# Density and mean nearest-neighbour distance of crystals that contain antimony

This table gives calculated density and mean nearest-neighbour distance of 7 crystals that contain antimony. The calculations were done with PET-OMAD-S in UPET 0.3.1. The mean atomic mass needs no calculation, since it follows from each formula.

| crystal | density (g/cm³) | mean nearest-neighbour distance (Å) | mean atomic mass (u) |
|---|---|---|---|
| Al3GaSb4 (Pmm2) | 4.8 | 2.7058 | 80 |
| Al3Ga3SbN5 (Cm) | 5.0 | 1.9602 | 40 |
| GaSb (P4_2/mnm) | 5.3 | 2.6340 | 96 |
| AlGa2In3Sb6 (Cm) | 5.4 | 2.6960 | 103 |
| Ga2InSb2As (I-4m2) | 5.6 | 2.6045 | 95 |
| In8Sb3As4N (P3m1) | 5.8 | 2.5962 | 100 |
| Zn2SnPbSb2As2 (Fmm2) | 6.2 | 2.5663 | 106 |

Most crystals with a higher density also have a higher mean atomic mass, with some exceptions. The trend does not always hold. Al3Ga3SbN5 has a higher density than Al3GaSb4 (5.0 g/cm³ against 4.8 g/cm³), yet its mean atomic mass is lower: 40 u compared with 80 u. Density is mean atomic mass over volume per atom. For Al3GaSb4, the volume per atom is 27.8 Å³, against 13.2 Å³ for Al3Ga3SbN5. This is why Al3GaSb4 is the less dense of the two, even though its atoms are heavier. A mean density of 5.9 g/cm³ holds for the 3 crystals that contain arsenic. The rest average 5.1 g/cm³.